Computed band gap, effective electron mass and effective hole mass of crystals of three elements

Below are 12 crystals of three elements. Their band gap, effective electron mass and effective hole mass come from PBEsol calculations carried out in VASP. Before these calculations, the crystal structures had been relaxed with PBE. The mean atomic mass needs no calculation beyond the formula itself.

```
crystal   structure  mean atomic mass (u)  band gap (eV)  electron mass (mₑ)  hole mass (mₑ)
Li6MgO4      P6_3mc                  11.8            4.2               0.598            1.49
AlGa4As5      I-4m2                  68.0            0.4               0.026            0.07
Sr4Sb2O      I4/mmm                  87.1            0.9               0.211            0.26
RbAg3O2       P-3m1                  73.5            1.3               1.644            0.75
Al4N3F3          C2                  20.7            2.8               0.338            1.93
HfSi5C6        P3m1                  32.6            1.0               1.347            0.76
Si4GeC5        P3m1                  24.5            1.5               0.337            0.55
Cd2SO4         P2/c                  45.8            1.6               0.359            0.59
NbVO5        Pmn2_1                  32.0            1.8               1.826            2.38
TlAu3S2        C2/m                 143.2            0.7               0.254            0.97
Cs5AgS3       P-62m                  96.5            0.9               0.352            2.25
Ga3In2P5         C2                  59.4            1.0               0.069            0.15
```

Comparing any two crystals, the one with the larger effective electron mass usually has the larger effective hole mass too. For RbAg3O2 and Al4N3F3, the effective electron mass is 1.644 mₑ and 0.338 mₑ, and the effective hole mass is 0.75 mₑ and 1.93 mₑ. Here the crystal with the larger effective electron mass has the smaller effective hole mass, against the tendency. Of the crystals listed, 5 contain oxygen. Their mean effective electron mass is 0.928 mₑ, compared with 0.389 mₑ for the others. The effective electron mass is 0.338 mₑ for Al4N3F3 and 0.337 mₑ for Si4GeC5, nearly the same. The effective hole mass, however, is 1.93 mₑ for Al4N3F3 and 0.55 mₑ for Si4GeC5.